# Data on crystals of three elements: elastic constant C12 and longitudinal speed of sound

Below are the elastic constant C12 and longitudinal speed of sound of 13 crystals of three elements. All values come from PET-OMat-S calculations run in UPET.

\begin{tabular}{lrr}
\hline
crystal & C12 (GPa) & longitudinal speed of sound (km/s) \\
\hline
Sc5FeN6 (P-3m1) & 113.0 & 9.1 \\
GaFe3N (Pm-3m) & 53.6 & 6.0 \\
Al3PtRu2 (P4/mmm) & 161.5 & 5.7 \\
TiTaCo6 (P-6m2) & 164.8 & 5.6 \\
Fe3GeC2 (P6\_3/mmc) & 156.1 & 5.5 \\
Co2SbP (P-6m2) & 125.7 & 5.3 \\
Co2Ni2Ag (R-3m) & 132.8 & 5.2 \\
Al2NiAg (R3m) & 85.8 & 5.1 \\
Ti2InW (P4/mmm) & 106.0 & 4.9 \\
ScIn3C3 (P-6m2) & 89.6 & 4.5 \\
Ge5Te3Se2 (R-3m) & 21.6 & 3.8 \\
CsCd4P3 (P4/mmm) & 13.9 & 3.0 \\
NaHgCl2 (P4/mmm) & 18.2 & 2.7 \\
\hline
\end{tabular}

Of all entries, Sc5FeN6 has the highest longitudinal speed of sound (9.1 km/s) and NaHgCl2 the lowest (2.7 km/s). A higher longitudinal speed of sound is, as a rule, accompanied by a higher elastic constant C12. GaFe3N departs from this pattern relative to Co2Ni2Ag. Its longitudinal speed of sound is higher, 6.0 km/s against 5.2 km/s, while its elastic constant C12 is lower, 53.6 GPa against 132.8 GPa. Splitting the table gives a mean longitudinal speed of sound of 6.9 km/s for the 3 crystals that contain iron and 4.6 km/s for all others.